## Work function, mean nearest-neighbour distance and surface energy for a set of films with (110) faces

This table gives the work function, mean nearest-neighbour distance and surface energy of 19 films with (110) faces. The figures were calculated, using PBE within VASP 6.6.1.

<table>
<tr><th>crystal</th><th>crystal structure</th><th>film</th><th>work function (eV)</th><th>mean nearest-neighbour distance (Å)</th><th>surface energy (J/m²)</th></tr>
<tr><td>Sn(110)</td><td>I4_1/amd</td><td>6.3 Å</td><td>4.033</td><td>3.0176</td><td>0.578</td></tr>
<tr><td>TiZn(110)</td><td>CsCl type</td><td>6.6 Å</td><td>4.355</td><td>2.6949</td><td>1.824</td></tr>
<tr><td>LiPd2Sb(110)</td><td>Heusler</td><td>11.3 Å</td><td>4.212</td><td>2.6859</td><td>0.700</td></tr>
<tr><td>In4Ni(110)</td><td>Ccce</td><td>11.1 Å</td><td>3.886</td><td>2.5917</td><td>0.568</td></tr>
<tr><td>NiCu(110)</td><td>P4/mmm</td><td>10.6 Å</td><td>4.834</td><td>2.4800</td><td>1.867</td></tr>
<tr><td>TaP(110)</td><td>I4_1md</td><td>5.9 Å</td><td>3.882</td><td>2.4734</td><td>2.276</td></tr>
<tr><td>AlNiCu(110)</td><td>Imm2</td><td>10.5 Å</td><td>4.766</td><td>2.4695</td><td>1.356</td></tr>
<tr><td>NbP(110)</td><td>I4_1md</td><td>5.9 Å</td><td>3.832</td><td>2.4683</td><td>2.162</td></tr>
<tr><td>TaCo2Ag(110)</td><td>Heusler</td><td>4.3 Å</td><td>4.625</td><td>2.4628</td><td>1.835</td></tr>
<tr><td>AlCo(110)</td><td>CsCl type</td><td>18.1 Å</td><td>4.864</td><td>2.4445</td><td>2.121</td></tr>
<tr><td>RuOsAs4(110)</td><td>P2/m</td><td>8.0 Å</td><td>4.879</td><td>2.4121</td><td>1.251</td></tr>
<tr><td>Ga2Ni3Sb2(110)</td><td>C2/m</td><td>3.6 Å</td><td>4.390</td><td>2.3685</td><td>0.736</td></tr>
<tr><td>Co(110)</td><td>fcc</td><td>3.7 Å</td><td>4.340</td><td>2.3225</td><td>2.470</td></tr>
<tr><td>VB(110)</td><td>rock salt</td><td>10.6 Å</td><td>4.240</td><td>2.1072</td><td>3.945</td></tr>
<tr><td>TiN(110)</td><td>rock salt</td><td>13.5 Å</td><td>3.121</td><td>2.0698</td><td>2.617</td></tr>
<tr><td>MoB(110)</td><td>I4_1/amd</td><td>6.6 Å</td><td>4.655</td><td>2.0075</td><td>2.623</td></tr>
<tr><td>NbO2(110)</td><td>I4_1/a</td><td>3.4 Å</td><td>5.213</td><td>1.9376</td><td>1.120</td></tr>
<tr><td>LaB6(110)</td><td>Pm-3m</td><td>11.8 Å</td><td>4.898</td><td>1.8662</td><td>2.773</td></tr>
<tr><td>CaB6(110)</td><td>Pm-3m</td><td>8.8 Å</td><td>5.092</td><td>1.8543</td><td>2.944</td></tr>
</table>

For the surface energy, the extremes are VB(110) (3.945 J/m²) and In4Ni(110) (0.568 J/m²), the former being the highest and the latter the lowest. As a general trend, a crystal with a larger mean nearest-neighbour distance tends to have a lower surface energy.

Compare TaP(110) with NbO2(110). The mean nearest-neighbour distance is 2.4734 Å for TaP(110) and 1.9376 Å for NbO2(110), so TaP(110) has the larger mean nearest-neighbour distance, but its surface energy is higher: 2.276 J/m² against 1.120 J/m². A further exception is NiCu(110), which has a larger mean nearest-neighbour distance than Ga2Ni3Sb2(110) (2.4800 Å compared with 2.3685 Å) but a higher surface energy (1.867 J/m² compared with 0.736 J/m²). The mean nearest-neighbour distance hardly separates Ga2Ni3Sb2(110) (2.3685 Å) from Co(110) (2.3225 Å). The surface energy, by contrast, does: 0.736 J/m² against 2.470 J/m². The 4 crystals that contain boron have a mean surface energy of 3.071 J/m², the others a mean of 1.565 J/m².